Below are 11 crystals that contain bismuth. The formation energy and maximum atomic spin moment shown for them are PBE+U results from VASP.

| crystal | formation energy (eV/atom) | max. spin moment of an atom (μB) |
|---|---|---|
| Sr2EuAlBi3 (Cmce) | -0.71 | 6.75 |
| EuBi2S4 (Pnma) | -1.16 | 6.73 |
| Mn2Rh2Bi2O9 (Pbam) | -1.41 | 4.34 |
| K2Fe2Bi2O7 (P-3m1) | -1.72 | 4.18 |
| Mn2BiAsO6 (Cmc2_1) | -1.89 | 4.62 |
| LiV4Bi5O18 (Cm) | -2.07 | 0.00 |
| Fe3Bi4O6F6 (I-43m) | -2.09 | 3.76 |
| SrCr2BiO6 (R3) | -2.29 | 2.81 |
| Eu2Bi2O5 (P2_1/c) | -2.32 | 6.72 |
| V7BiO12 (Cm) | -2.33 | 2.01 |
| Y2NiBiO7 (Imma) | -2.47 | 1.50 |

Sr2EuAlBi3 has the largest maximum atomic spin moment here, 6.75 μB. LiV4Bi5O18 has the smallest, 0.00 μB. The maximum atomic spin moment and the formation energy tend to move together. A larger maximum atomic spin moment usually comes with a higher formation energy. There can be exceptions. Eu2Bi2O5 and K2Fe2Bi2O7 break the pattern. The maximum atomic spin moment of Eu2Bi2O5 is larger: 6.72 μB against 4.18 μB. But its formation energy is lower: -2.32 eV/atom against -1.72 eV/atom. Take the 3 crystals that contain europium as one group. Their maximum atomic spin moment averages 6.73 μB. Everything else averages 2.90 μB. Take EuBi2S4 and Eu2Bi2O5. The maximum atomic spin moment barely differs, 6.73 μB versus 6.72 μB. The formation energy does differ, -1.16 eV/atom versus -2.32 eV/atom.